Calculated mean nearest-neighbour distance, net spin moment per atom and density of crystals of space group R3m

This table holds calculated mean nearest-neighbour distance, net spin moment per atom and density for 8 crystals of space group R3m, obtained with PBE in VASP. The mean atomic mass needed no calculation beyond the formula.

| crystal | mean nearest-neighbour distance (Å) | net moment per atom (μB) | mean atomic mass (u) | density (g/cm³) |
|---|---|---|---|---|
| Li2Co3NiO8 | 1.8768 | 0.057 | 26.95 | 4.787 |
| VSn3TeS7 | 2.5159 | 0.082 | 63.26 | 4.267 |
| Al2CoCu2 | 2.5104 | 0.186 | 48.00 | 6.059 |
| LuAlFeO4 | 1.9550 | 0.571 | 45.97 | 6.490 |
| HfCrCN | 2.1550 | 0.609 | 64.13 | 10.024 |
| LuMnCoO4 | 1.9846 | 0.985 | 50.41 | 6.887 |
| Fe3AsO7 | 1.8299 | 1.360 | 32.22 | 4.189 |
| KGdTeSe | 3.1007 | 1.750 | 100.73 | 5.011 |

At the top of the range in mean nearest-neighbour distance stood KGdTeSe with 3.1007 Å, and at the bottom Fe3AsO7 with 1.8299 Å. Where the mean atomic mass was higher, the mean nearest-neighbour distance was usually larger too. One exception was HfCrCN: its mean atomic mass was higher than that of VSn3TeS7 (64.13 u against 63.26 u), yet its mean nearest-neighbour distance was smaller (2.1550 Å against 2.5159 Å).